We calculated the band gaps of 6 crystals of space group P-4m2. The method was AM05. The program was VASP 6.6.1. The results are collected in the table below. Before these calculations, the structures were relaxed. The method used for that step was r2SCAN. The average atomic mass is given for reference. It follows from the formula of each crystal.

| crystal | band gap (eV) | mean atomic mass (u) |
|---|---|---|
| In3AsP2 | 0.226 | 80.22 |
| Ga3AsP2 | 1.301 | 57.67 |
| Ga2BiSb | 0.000 | 117.55 |
| Al3AsP2 | 1.278 | 36.30 |
| ZnCdTe2 | 0.803 | 108.25 |
| Sc2Au2GeSn | 0.202 | 112.53 |

Which crystal has the largest band gap? The answer is Ga3AsP2, with 1.301 eV. The smallest band gap is found for Ga2BiSb, with 0.000 eV. There is a tendency in the table. Crystals with a larger band gap generally show a lower mean atomic mass. It holds for most crystals, but not necessarily for all. Not every crystal follows this trend. Compare Ga3AsP2 with Al3AsP2. Ga3AsP2 has the larger band gap of the two, 1.301 eV against 1.278 eV. Yet its mean atomic mass is higher, 57.67 u against 36.30 u.